## Lattice parameter b and lattice parameter a in a set of crystals of space group Immm that contain nitrogen

The following table holds calculated values. It gives the lattice parameter b and lattice parameter a for 9 crystals of space group Immm that contain nitrogen. The calculations used LDA in CP2K 2026.2. The mean atomic mass is not a result of the calculations. It follows from the formula of each crystal.

```
crystal  b (Å)  mean atomic mass (u)  a (Å)
Al2GaN3  4.077                    28   2.88
AlGa2N3  4.144                    35   2.93
Al2InN3  4.305                    35   2.97
Sc2AlN3  4.378                    26   3.03
Sc4InN5  4.472                    36   3.17
AlIn2N3  4.492                    50   3.12
Sc2InN3  4.500                    41   3.20
YSc2N3   4.589                    37   3.22
Y2AlN3   4.742                    41   3.21
```

As a rule, a larger lattice parameter a goes with a larger lattice parameter b in this table. Sc4InN5 and AlIn2N3 go against this tendency. The lattice parameter a of Sc4InN5 is larger, at 3.17 Å against 3.12 Å. Yet its lattice parameter b is smaller, at 4.472 Å against 4.492 Å. The largest lattice parameter a belongs to YSc2N3. The smallest lattice parameter a belongs to Al2GaN3.